Formation energy and volume per atom of crystals that contain nitrogen

Below, the formation energy and volume per atom of 17 crystals that contain nitrogen are shown. These values were obtained from MS1 calculations in VASP 6.6.1.

| crystal | structure | formation energy (eV/atom) | volume per atom (Å³) |
|---|---|---|---|
| BeGeN2 | I-42d | -0.7026 | 9.164 |
| TiCdN2 | I-42d | -0.6721 | 14.059 |
| TiTaCN | P-6m2 | -0.7084 | 10.736 |
| LiN3 | R-3m | -0.0597 | 11.095 |
| Mg3BN3 | P4/mmm | -0.8676 | 10.697 |
| Sc3AlInN5 | R3m | -1.3315 | 11.162 |
| TaWCN | P-6m2 | -0.4055 | 10.642 |
| CaTiN2 | I-42d | -1.3772 | 14.615 |
| SiGeN2O | P2_1 | -1.1523 | 12.824 |
| PdCN2 | P6_3/mmc | 0.5293 | 11.361 |
| SiGe3N4O2 | P1 | -0.8855 | 13.306 |
| MgTiN2 | I-42d | -1.2899 | 12.549 |
| Si3GeN4O2 | P1 | -1.4209 | 12.396 |
| NaN3 | R-3m | -0.0382 | 14.593 |
| TaNbCN | P-6m2 | -0.6370 | 11.094 |
| Ge2N2O | Cmc2_1 | -0.6197 | 13.739 |
| KN3 | R-3m | -0.0868 | 20.934 |

For these crystals, the formation energy cannot be told from the volume per atom. No clear relation is found. The volume per atom ranges from 9.164 Å³ for BeGeN2 to 20.934 Å³ for KN3. For LiN3, the volume per atom is 11.095 Å³, and for Sc3AlInN5, 11.162 Å³. These are nearly the same. The formation energy values, -0.0597 eV/atom and -1.3315 eV/atom, are not. For LiN3 11.095 Å³, NaN3 14.593 Å³, KN3 20.934 Å³, a single element moves down its group. Each step raises the volume per atom.